### Crystals of space group Cmcm and their calculated static permittivity and electronic permittivity

The following table gives static permittivity and electronic permittivity for 11 crystals of space group Cmcm. The values were obtained from PBEsol calculations performed with the unnamed code.

| crystal | static relative permittivity | electronic relative permittivity |
|---|---|---|
| RbBF4 | 4.26 | 1.73 |
| LiBF4 | 5.23 | 1.83 |
| SrO2 | 6.98 | 2.86 |
| CaSeO4 | 8.10 | 3.05 |
| MgSiO3 | 14.37 | 3.43 |
| Ba2SrO3 | 22.01 | 4.49 |
| BaMgSO | 20.27 | 4.60 |
| BaTe2O6 | 34.28 | 4.69 |
| BaZnSO | 16.52 | 5.37 |
| Mg3SeS2 | 14.57 | 5.95 |
| ThCuAgS3 | 20.08 | 9.04 |

In terms of electronic permittivity, ThCuAgS3 (9.04) and RbBF4 (1.73) mark the two ends of the range. The table shows a tendency for electronic permittivity and static permittivity to increase together: where the electronic permittivity is higher, the static permittivity is mostly higher. The tendency does not hold for Mg3SeS2 compared with Ba2SrO3. Although the electronic permittivity of Mg3SeS2 is higher, 5.95 as opposed to 4.49, its static permittivity of 14.57 is lower than the 22.01 of Ba2SrO3. For the 4 crystals that contain sulfur, the electronic permittivity averages 6.24. The remaining crystals average 3.15.